Band gap, density and volume per atom in a set of crystals that contain yttrium

The following table contains calculated values: the band gap, density and volume per atom of 9 crystals that contain yttrium, obtained with SCAN in VASP.

```
crystal     structure  band gap (eV)  density (g/cm³)  volume per atom (Å³)
LuYO3            P2/m           4.55            7.941                  13.0
LaYS2          P4/mmm           0.00            5.205                  23.3
YGa3       Cu3Au type           0.00            6.517                  19.0
LuYO3            R-3c           3.64            7.450                  13.9
LaYO3            P2/m           4.20            6.128                  14.9
YGa3InN5         Imm2           1.16            7.201                  11.1
SrYPb6          Fm-3m           0.00            9.994                  29.5
YSe       zinc blende           0.00            4.325                  32.2
LaLuY2O6           Pm           4.42            6.989                  14.0
```

The volume per atom and the band gap tend to move in opposite directions: where the volume per atom is larger, the band gap is usually smaller. Not every pair follows this pattern. For LaLuY2O6 the volume per atom is 14.0 Å³ and for YGa3InN5 it is 11.1 Å³, so LaLuY2O6 has the larger volume per atom, yet the band gap of LaLuY2O6, 4.42 eV, is larger than the 1.16 eV of YGa3InN5.

The volume per atom is largest for YSe, at 32.2 Å³, and smallest for YGa3InN5, at 11.1 Å³. The 4 crystals that contain oxygen have a mean volume per atom of 13.9 Å³, while the others have one of 23.0 Å³.